For 8 crystals of space group C2/m that contain tellurium, we calculate the mean nearest-neighbour distances with MACE-MPA-0, running the calculations in MACE, and collect the results in the table below. The mean atomic mass does not come from the calculations. It follows directly from the chemical formula.

```
crystal     mean atomic mass (u)  mean nearest-neighbour distance (Å)
Pb4Te3Se                   161.3                                 3.20
CdPb4Te5                   157.9                                 3.19
HgPb4Te5                   166.7                                 3.18
ZnPb4Te5                   153.2                                 3.05
Ge3Sn2Te5                  109.3                                 3.04
IrTe2                      149.1                                 2.66
TiSn3Te4S4                  86.9                                 2.65
Ni3Te4                      98.1                                 2.62
```

Crystals with a higher mean atomic mass mostly have a larger mean nearest-neighbour distance as well. With a mean atomic mass of 166.7 u, HgPb4Te5 outranks Pb4Te3Se at 161.3 u. Its mean nearest-neighbour distance, however, comes out smaller: 3.18 Å for HgPb4Te5 against 3.20 Å for Pb4Te3Se. Down the group, the mean nearest-neighbour distance changes direction along the way: ZnPb4Te5 3.05 Å, CdPb4Te5 3.19 Å, HgPb4Te5 3.18 Å. Pb4Te3Se has the largest mean nearest-neighbour distance in the table, 3.20 Å, while Ni3Te4 has the smallest, 2.62 Å.